The table lists the maximum shift of a host atom and outward shift of the neighbours of 11 point defects in crystals that contain gallium, calculated with MACE-MPA-0+D3(BJ) in MACE.

| crystal | crystal structure | defect | max. shift of a host atom (Å) | mean outward shift of neighbours (Å) |
|---|---|---|---|---|
| AlGaCu2Se4 | I-4 | Cu-on-Al antisite, cell of 40 atoms | 0.07 | 0.0 |
| GaIn5N6 | Pmm2 | N vacancy (site 3 of 4), cell of 23 atoms | 0.19 | -0.1 |
| Ga4Se3S | P3m1 | Se vacancy (site 1 of 3), cell of 31 atoms | 0.19 | -0.2 |
| Ga4TeSe2S | P3m1 | Ga-on-Se antisite (site 1 of 2), cell of 32 atoms | 0.22 | 0.2 |
| Al3Ga2As2P3 | R3m | Al vacancy (next to 4 As), cell of 29 atoms | 0.48 | -0.3 |
| Al3Ga5Se6S2 | P3m1 | Se vacancy (site 6 of 6), cell of 47 atoms | 0.48 | -0.5 |
| GaSe | P6_3/mmc | Ga-on-Se antisite, cell of 32 atoms | 0.24 | 0.2 |
| Al2GaN3 | P3m1 | N vacancy (site 1 of 6), cell of 47 atoms | 0.12 | -0.1 |
| GaInSe2 | P3m1 | Se vacancy (site 1 of 6), cell of 35 atoms | 0.20 | 0.2 |
| GaInAs2 | Cm | In-on-Ga antisite (site 1 of 3), cell of 24 atoms | 0.14 | 0.1 |
| Al2GaAsP2 | Imm2 | Ga-on-Al antisite, cell of 30 atoms | 0.02 | 0.0 |

The data give no clear link between the maximum shift of a host atom and the outward shift of the neighbours.